Below are the density and mean nearest-neighbour distance of 12 crystals that contain germanium. They were calculated with SevenNet-l3i5. The program was SevenNet. The formula of each crystal gives its mean atomic mass. No calculation is involved in that value.

| crystal | density (g/cm³) | mean nearest-neighbour distance (Å) | mean atomic mass (u) |
|---|---|---|---|
| Pt8Si7Ge (Pm) | 12.152 | 2.46 | 114.37 |
| CoNiGe (P6_3/mmc) | 8.994 | 2.38 | 63.42 |
| GeSn (P2) | 6.659 | 2.83 | 95.67 |
| In2Ge2Te4S (Cm) | 5.586 | 2.74 | 101.93 |
| V2CdGeO6 (R3) | 5.184 | 1.92 | 38.29 |
| ZrNbGe2O6 (P4/mmm) | 5.099 | 2.16 | 42.54 |
| HfSiGe2N4O2 (P1) | 4.832 | 1.77 | 43.99 |
| MgZn3Ge4O12 (C2) | 4.741 | 1.82 | 35.15 |
| Si3Ge3Sn2 (Cm) | 4.477 | 2.45 | 67.45 |
| CaGaGeH (P3m1) | 4.241 | 2.10 | 45.86 |
| ZrGe2S2O4 (P1) | 3.651 | 1.89 | 40.51 |
| Si3Ge2 (C2/m) | 3.515 | 2.39 | 45.90 |

Among these crystals, the mean nearest-neighbour distance is largest for GeSn (2.83 Å). It is smallest for HfSiGe2N4O2 (1.77 Å). Crystals with a higher mean atomic mass mostly have a larger mean nearest-neighbour distance as well. HfSiGe2N4O2 and V2CdGeO6 form an exception. HfSiGe2N4O2 has the higher mean atomic mass of the two, with 43.99 u against 38.29 u. Its mean nearest-neighbour distance, however, is smaller, with 1.77 Å against 1.92 Å.